# Calculated maximum gap near the Fermi level and distance to the site's neighbours for point defects in crystals that contain selenium

The maximum gap near the Fermi level and distance to the site's neighbours of 11 point defects in crystals that contain selenium follow. They were calculated with the unnamed code, using PBE.

```
crystal,crystal structure,defect,max. gap near the Fermi level (eV),mean distance to neighbours (Å)
Pb4Te2SeS,Fmmm,25% Cl,0.3,3.27
WSeS,–,"As-doped, sheet, cell of 36 atoms",1.6,2.57
GaIn3Se3S,–,"8.33% Pb, sheet",1.0,2.89
TiSn3SeS7,–,"16.7% Sb, sheet",0.3,2.61
MgZnSe2,P3m1,"Cl-doped, cell of 36 atoms",1.5,2.77
WMoSe4,–,"Ta-doped, sheet, cell of 36 atoms",1.4,2.58
SnSe2,I-42d,"P-doped, cell of 30 atoms",0.7,2.55
Cd3SeS2,I-4m2,"Br-doped, cell of 30 atoms",0.8,2.91
AlCuSeS,Cm,"As-doped, −2.25% biaxial strain in the (11-20) plane, cell of 36 atoms",0.4,2.42
Pb4SeS3,Cmmm,"6.25% Al, +1.5% biaxial strain in the (001) plane",0.5,2.65
PtSn2Se2S4,–,"P-doped, sheet, cell of 27 atoms",0.8,2.44
```

Of all entries, Pb4Te2SeS with 25% Cl has the largest distance to the site's neighbours: 3.27 Å. At the other end is As-doped AlCuSeS, with 2.42 Å. Sorting by distance to the site's neighbours gives no clear order in the maximum gap near the Fermi level.